For 9 crystals of three elements, the band gap and density were calculated with PBE, using CP2K. The results are collected in the following table.

| crystal | structure | band gap (eV) | density (g/cm³) |
|---|---|---|---|
| CsCaBr3 | cubic perovskite | 4.4 | 3.55 |
| BaCO3 | R32 | 4.2 | 3.64 |
| Rb5ICl4 | P4/mmm | 3.9 | 2.88 |
| BaZnF4 | R-3m | 3.6 | 4.90 |
| ScGa3O6 | Cm | 2.4 | 4.99 |
| IrMoO6 | P4/mmm | 0.0 | 5.84 |
| BaTaO3 | P6_3/mmc | 0.0 | 8.18 |
| TiTaAl2 | Pmmm | 0.0 | 7.13 |
| NiRuSi4 | R-3m | 0.0 | 5.25 |

In most cases, a crystal with a larger band gap than another had a lower density. An exception was found in CsCaBr3 and Rb5ICl4. Although the band gap was larger for CsCaBr3 (4.4 eV) than for Rb5ICl4 (3.9 eV), the density of CsCaBr3 was higher: 3.55 g/cm³ against 2.88 g/cm³. With PBE, volumes usually came out slightly larger than measured ones, which made the densities slightly too low.